The table lists 11 films with (100) faces with their ionisation energy and minimum direct gap. I calculated all values with HSE06@PBE in GPAW. The geometries come from an earlier relaxation with PBEsol.

```
crystal,crystal structure,film,ionisation energy (eV),minimum direct gap (eV)
Ga3As2P(100),Imm2,7.9 Å,5.5,1.9
ZnCd2SeS2(100),I-4m2,4.1 Å,6.2,2.9
Al2InAs2P(100),I-4m2,8.1 Å,5.6,2.1
ZnCl2(100),Pna2_1,6.4 Å,8.5,5.9
Nb2O5(100),C2/m,19.3 Å,7.0,4.0
BaIF(100),P4/nmm,4.6 Å,7.1,5.0
CsHF2(100),I4/mcm,15.3 Å,9.3,8.4
Si5Sn(100),I-4m2,"5.9 Å, H-capped",4.9,1.7
ZrO2(100),P4_2/nmc,3.6 Å,7.3,5.5
LiGaS2(100),Pmn2_1,9.5 Å,6.8,3.7
BaZnAsF(100),P4/nmm,6.3 Å,3.9,1.5
```

CsHF2(100) has the highest ionisation energy here (9.3 eV), while BaZnAsF(100) has the lowest (3.9 eV). Ranking the crystals by ionisation energy gives the same ranking as by minimum direct gap, with no exceptions. For the 3 entries that contain arsenic, the mean ionisation energy comes to 5.0 eV. For the others it is 7.1 eV.